Maximum shift of a host atom and maximum gap near the Fermi level of point defects in crystals that contain selenium from calculation

In the following table you will find 12 point defects in crystals that contain selenium together with their maximum shift of a host atom and maximum gap near the Fermi level. All of these numbers were calculated with r2SCAN in the unnamed code.

| crystal | crystal structure | defect | max. shift of a host atom (Å) | max. gap near the Fermi level (eV) |
|---|---|---|---|---|
| Sn3Pb3Se5S | P3m1 | S interstitial, cell of 37 atoms | 0.992 | 0.543 |
| Cd5Te2SeS2 | R3m | S vacancy (site 2 of 2), cell of 29 atoms | 0.842 | 0.625 |
| ZnSe | R3m | Se vacancy (site 4 of 4), cell of 31 atoms | 0.841 | 1.921 |
| Zn3Cd4SeS6 | R3m | S vacancy (site 5 of 6), cell of 41 atoms | 0.685 | 1.136 |
| Zn2Cd2SeS3 | R3m | S vacancy (next to 4 Cd), cell of 31 atoms | 0.481 | 1.545 |
| MgMnCr4Se8 | F-43m | Se vacancy (next to 3 Cr and 1 Mn), cell of 27 atoms | 0.468 | 0.244 |
| Zn3Be2SeS4 | R3m | S vacancy (site 4 of 4), cell of 39 atoms | 0.401 | 1.246 |
| Pb7TeSeS5 | R3m | S vacancy (site 3 of 5), cell of 41 atoms | 0.185 | 0.573 |
| PtSn3SeS7 | R3m | Pt-on-Sn antisite, cell of 24 atoms | 0.171 | 0.979 |
| Zn3Hg2SeS4 | R3m | Se-on-S antisite (next to 1 Hg and 3 Zn), cell of 30 atoms | 0.124 | 0.709 |
| Pb6Te2Se3S | P3m1 | S-on-Se antisite (site 1 of 3), cell of 48 atoms | 0.069 | 0.728 |
| AlGaCu2Se4 | I-4 | Cu-on-Al antisite, cell of 40 atoms | 0.062 | 0.936 |

Knowing the maximum shift of a host atom of a crystal in this table tells me little about its maximum gap near the Fermi level. Of all the crystals here, the S interstitial in Sn3Pb3Se5S has the largest maximum shift of a host atom (0.992 Å), while the Cu-on-Al antisite in AlGaCu2Se4 has the smallest (0.062 Å). I find almost the same maximum shift of a host atom for the S vacancy in Cd5Te2SeS2 and the Se vacancy in ZnSe, 0.842 Å against 0.841 Å, while the maximum gap near the Fermi level differs clearly: 0.625 eV against 1.921 eV.